# Crystals that contain tantalum and their elastic constant C33, density of states near the Fermi level and shear modulus

The unnamed code was used with PBEsol for all entries. The table holds elastic constant C33, density of states near the Fermi level and shear modulus. It covers 9 crystals that contain tantalum.

| crystal | C33 (GPa) | DOS within 0.2 eV of the Fermi level (states/eV per atom) | shear modulus (GPa) |
|---|---|---|---|
| TaNbSe8 (P422) | 136.6 | 0.2 | 37 |
| Hf2TaSi2 (P4/mbm) | 246.6 | 0.4 | 119 |
| TaRuGe (P-6m2) | 422.8 | 0.5 | 95 |
| TiTaAl2Ru4 (R-3m) | 394.7 | 0.6 | 113 |
| Ta3Mo2 (R-3m) | 317.6 | 0.7 | 88 |
| Ta2CuRh (I4/mmm) | 343.1 | 0.8 | 57 |
| TaIr2Mo5 (P-4m2) | 526.5 | 1.1 | 121 |
| Ta2CoRu (P4/mmm) | 240.5 | 1.1 | 52 |
| Ta6Nb (R-3) | 299.1 | 1.4 | 65 |

TaIr2Mo5 has the highest shear modulus in the table, at 121 GPa. TaNbSe8 has the lowest, at 37 GPa. A higher shear modulus mostly goes with a higher elastic constant C33. The link is not strict. An exception is Hf2TaSi2 compared with Ta2CuRh. Its shear modulus is higher: 119 GPa versus 57 GPa. Its elastic constant C33 is lower: 246.6 GPa versus 343.1 GPa. The shear modulus of Hf2TaSi2 is 119 GPa. The shear modulus of TaIr2Mo5 is 121 GPa, nearly the same. The elastic constant C33 is 246.6 GPa for Hf2TaSi2 and 526.5 GPa for TaIr2Mo5.